### On the mean nearest-neighbour distance and density of crystals of space group Imm2

The table lists the mean nearest-neighbour distance and density of 11 crystals of space group Imm2, calculated with rev-vdW-DF2 in Quantum ESPRESSO 7.5. The mean atomic mass followed directly from the chemical formula.

| crystal | mean atomic mass (u) | mean nearest-neighbour distance (Å) | density (g/cm³) |
|---|---|---|---|
| AlB3PN3 | 17 | 1.553 | 2.40 |
| B4PN3 | 15 | 1.510 | 2.23 |
| W3MoS8 | 75 | 2.415 | 6.94 |
| NbW3S8 | 75 | 2.423 | 6.84 |
| TaNb3S8 | 60 | 2.474 | 5.22 |
| Ge3C | 57 | 2.030 | 5.54 |
| WMoTe3S | 116 | 2.630 | 8.08 |
| As4TeSeS4 | 63 | 2.381 | 3.92 |
| TaMo3S8 | 60 | 2.422 | 5.51 |
| SiGe3 | 61 | 2.412 | 4.57 |
| Ge3Sn | 84 | 2.516 | 5.34 |

The lowest density in the table belonged to B4PN3 (2.23 g/cm³), the highest to WMoTe3S (8.08 g/cm³). Crystals with a higher density mostly had a higher mean atomic mass as well. One exception was Ge3C: its density was higher than that of As4TeSeS4 (5.54 g/cm³ against 3.92 g/cm³), yet its mean atomic mass was lower (57 u against 63 u). Although the atoms of As4TeSeS4 were heavier, its volume per atom of 26.9 Å³, against 17.2 Å³ for Ge3C, made it the less dense of the two. The mean density was 7.29 g/cm³ for the 3 crystals that contain tungsten, against 4.34 g/cm³ for the rest.